# Ionisation energy, mean nearest-neighbour distance and electron affinity of films that contain lutetium

In this exercise we look at 16 films that contain lutetium. For each one, the ionisation energy, mean nearest-neighbour distance and electron affinity were calculated with PBEsol, using VASP.

```
crystal          crystal structure                     film  ionisation energy (eV)  mean nearest-neighbour distance (Å)  electron affinity (eV)
LaLuY2O6(010)                   Cm                    5.5 Å                   3.962                                 2.15                   1.505
La2LuYO6(11-20)               P3m1                    3.8 Å                   4.464                                 2.15                   1.554
CsLuS2(11-20)             P6_3/mmc                    7.9 Å                   4.232                                 2.75                   1.724
LaLuCO(11-20)                  R3m                    3.6 Å                   2.482                                 2.17                   2.086
LuF3(10-10)                  P-3m1                    9.9 Å                   9.021                                 2.16                   2.121
LaLuO3(001)                   Pnma                    5.8 Å                   5.343                                 2.17                   2.278
NaLuS2(11-20)                 R-3m                    3.9 Å                   5.772                                 2.57                   2.743
LuPO4(110)                I4_1/amd                    9.6 Å                   7.568                                 1.66                   2.866
Lu2S3(0001)                   R-3c                    6.0 Å                   4.715                                 2.50                   3.075
LuYSc3N5(100)                    –  10 Å, Lu at the surface                   3.376                                 2.12                   3.161
LuNiP(110)            half-Heusler                    4.1 Å                   3.336                                 2.37                   3.173
LuCuS2(11-20)                 P3m1                    3.8 Å                   5.181                                 2.30                   3.186
LuN(001)                 rock salt                   11.7 Å                   3.362                                 2.29                   3.282
LuInO3(10-11)                  R-3                    9.2 Å                   5.123                                 2.10                   3.459
LuTaO4(010)                   P2/c                   16.2 Å                   7.714                                 1.96                   3.683
Lu2BiP(11-20)                 R-3m                    4.0 Å                   4.464                                 2.69                   3.801
```

If we sort by electron affinity, Lu2BiP(11-20) comes out on top with 3.801 eV and LaLuY2O6(010) ends up last with 1.505 eV. Plotting ionisation energy against electron affinity for this table would show a scatter without a clear trend. A useful pair to look at is LaLuCO(11-20) and LuF3(10-10). With an electron affinity of 2.086 eV and 2.121 eV they are close, yet the ionisation energy is 2.482 eV for LaLuCO(11-20) and 9.021 eV for LuF3(10-10).